## Fluorine vacancies and their maximum shift of a host atom, defect formation energy and outward shift of the neighbours

We ran SevenNet-l3i5 calculations in SevenNet on 16 fluorine vacancies, and what you see in the table are the resulting maximum shift of a host atom, defect formation energy and outward shift of the neighbours.

```
crystal,crystal structure,defect,max. shift of a host atom (Å),defect formation energy (eV),mean outward shift of neighbours (Å)
KH3F4,R-3c,"F vacancy (next to 1 H), cell of 31 atoms",0.857,6.0,-0.86
CaZnF4,I4_1/a,"F vacancy, cell of 23 atoms",0.320,5.4,-0.31
MgZnF4,Cmmm,"F vacancy (next to 1 Mg and 2 Zn), −2% biaxial strain in the (001) plane, cell of 23 atoms",0.164,5.7,-0.08
Rb2IrF6,P-3m1,"F vacancy, cell of 26 atoms",0.260,3.6,-0.07
Ag2F,CdI2 type,"F vacancy, cell of 26 atoms",0.093,3.0,-0.06
Sr3CaHF7,Amm2,"F vacancy (site 2 of 5), cell of 23 atoms",0.382,6.3,-0.06
LaOF,R-3m,"F vacancy, cell of 23 atoms",0.084,6.2,-0.03
CaPbF4,R-3m,"F vacancy (next to 1 Ca, 6 F and 3 Pb), −1% biaxial strain in the (0001) plane, cell of 23 atoms",0.350,4.8,-0.01
MgF2,Imma,"F vacancy (2-fold site), cell of 23 atoms",0.128,6.5,0.00
AlF3,ReO3 type,"F vacancy, cell of 31 atoms",0.065,6.4,0.05
KMgF3,cubic perovskite,"F vacancy, cell of 39 atoms",0.110,5.7,0.11
Na5LiF6,P-3m1,"F vacancy (site 2 of 3), cell of 35 atoms",0.174,5.3,0.15
NaMgF3,Pnma,"F vacancy (4-fold site), cell of 39 atoms",0.210,5.6,0.18
Mg3CdF8,Cmmm,"F vacancy (next to 3 Mg), cell of 23 atoms",0.282,5.8,0.23
RbMgF3,cubic perovskite,"F vacancy, cell of 34 atoms",0.237,5.5,0.24
KBe2BO3F2,R32,"F vacancy, cell of 35 atoms",0.510,5.5,0.51
```

Knowing the defect formation energy of a crystal in this table doesn't really tell you much about its maximum shift of a host atom. For the F vacancy in Sr3CaHF7 and the F vacancy in AlF3 the defect formation energy hardly differs (6.3 eV and 6.4 eV), while the maximum shift of a host atom clearly does (0.382 Å and 0.065 Å). These are neutral defects. Their energies are given for exchanging atoms with the pure elements.